Computed gap between filled and empty levels, change in volume per atom and substitution energy for a set of sulfur-doped crystals

The following table reports calculated gap between filled and empty levels, change in volume per atom and substitution energy for 20 sulfur-doped crystals, obtained with PBEsol in the unnamed plane-wave code.

| crystal | crystal structure | defect | gap between filled and empty levels (eV) | change in volume (%) | substitution energy (eV) |
|---|---|---|---|---|---|
| MgSiO3 | Pnma | S-doped, cell of 40 atoms | 4.14 | 4.387 | 6.15 |
| SrSiO3 | C2/c | S-doped, cell of 30 atoms | 4.12 | 4.904 | 3.27 |
| Ca2SiO4 | I4/mmm | S-doped, cell of 35 atoms | 3.73 | 6.027 | 6.18 |
| Ca3SiO5 | R3m | S-doped, cell of 27 atoms | 3.66 | 5.118 | 3.33 |
| BeTe | zinc blende | S-doped, cell of 54 atoms | 1.81 | -1.456 | -0.93 |
| Ta2O5 | Cmmm | S-doped, cell of 42 atoms | 1.66 | -0.035 | 4.02 |
| TaCu3Se4 | P-43m | S-doped, cell of 32 atoms | 1.54 | -0.533 | -0.32 |
| In2Ge2O7 | Fd-3m | S-doped, cell of 44 atoms | 0.58 | 3.380 | 3.73 |
| Bi2SeO2 | I4/mmm | S-doped, cell of 25 atoms | 0.54 | -0.900 | 0.04 |
| Cd8Te3Se5 | Cm | S-doped, cell of 32 atoms | 0.13 | -0.775 | -0.06 |
| BaScIO2 | Cmcm | S-doped, cell of 30 atoms | 0.11 | -1.374 | 2.58 |
| Zn2Si2As3P | C2 | S-doped, cell of 32 atoms | 0.00 | 0.264 | 0.58 |
| InCuSe2 | I-42d | S-doped, cell of 32 atoms | 0.00 | -0.905 | -0.20 |
| MgSiN2 | P3m1 | S-doped, cell of 36 atoms | 0.00 | 5.029 | 2.04 |
| Sr3Si2Sb4 | C2/c | S-doped, cell of 36 atoms | 0.00 | -1.926 | -1.34 |
| Al2InN3 | Cm | S-doped, cell of 36 atoms | 0.00 | 3.679 | 2.77 |
| SiC | R3m | S-doped, cell of 70 atoms | 0.00 | 1.420 | 3.22 |
| Ge3N4 | Fd-3m | S-doped, cell of 28 atoms | 0.00 | 4.960 | 2.38 |
| MgSiP2 | I-42d | S-doped, cell of 40 atoms | 0.00 | -0.535 | 0.11 |
| In2SbAs | I-42d | S-doped, cell of 32 atoms | 0.00 | 0.320 | -0.14 |

A larger change in volume per atom is, for most of the crystals, accompanied by a higher substitution energy. For S-doped MgSiN2 and S-doped Ta2O5 the trend is reversed: S-doped MgSiN2 has the larger change in volume per atom of the two (5.029 % against -0.035 %), while its substitution energy is lower (2.04 eV against 4.02 eV). The mean change in volume per atom is 4.556 % among the 3 crystals that contain nitrogen and 1.022 % among the remaining ones.

Defect energies are reported for neutral defects, taking the pure elements as the source and sink of exchanged atoms.